This table gives the change in volume per atom, distance to the site's neighbours and maximum gap near the Fermi level of 15 point defects in crystals that contain carbon. The values are results of calculations with PBEsol in VASP.

```
crystal	crystal structure	defect	change in volume (%)	mean distance to neighbours (Å)	max. gap near the Fermi level (eV)
Si3Sn2C5	R3m	B-doped, cell of 30 atoms	-2.1	1.81	0.8
TiC	zinc blende	12.5% N	-1.3	2.00	0.3
Si5SnC6	Pm	P-doped, cell of 24 atoms	-0.9	1.85	0.7
ZrSiC2	R3m	N-doped, cell of 28 atoms	-0.7	1.97	1.2
HfSiC2	P3m1	Nb-doped, cell of 48 atoms	-0.5	2.04	0.5
TiSiC2	P3m1	4.17% N	-0.4	1.96	1.2
LiHC2O2	P-1	N-doped, cell of 36 atoms	0.1	1.03	2.0
SiC	wurtzite	5.56% Al, −0.5% biaxial strain in the (0001) plane	0.5	1.97	2.0
SnC	P6_3mc	6.25% B	0.9	2.20	0.6
Na2MgC2O6	R-3	Si-doped, cell of 44 atoms	2.1	1.57	4.3
C	diamond	Ga-doped, +0.5% biaxial strain in the (111) plane, cell of 32 atoms	2.3	1.80	3.1
CO2	P3_121	B-doped, cell of 27 atoms	2.3	1.46	6.2
CaMgC2N4	C2/m	Sr-doped, cell of 32 atoms	2.4	2.51	3.4
Si7SnC8	Cm	Sb-doped, cell of 32 atoms	2.9	2.09	1.5
LiC	Immm	Ca-doped, cell of 32 atoms	4.2	2.52	2.8
```

Crystals with a larger change in volume per atom tend to have a larger maximum gap near the Fermi level as well. The rule is not strict. Compare Sb-doped Si7SnC8 and Si-doped Na2MgC2O6. The change in volume per atom of Sb-doped Si7SnC8 is larger, at 2.9 % against 2.1 %. Yet its maximum gap near the Fermi level is smaller: 1.5 eV against 4.3 eV.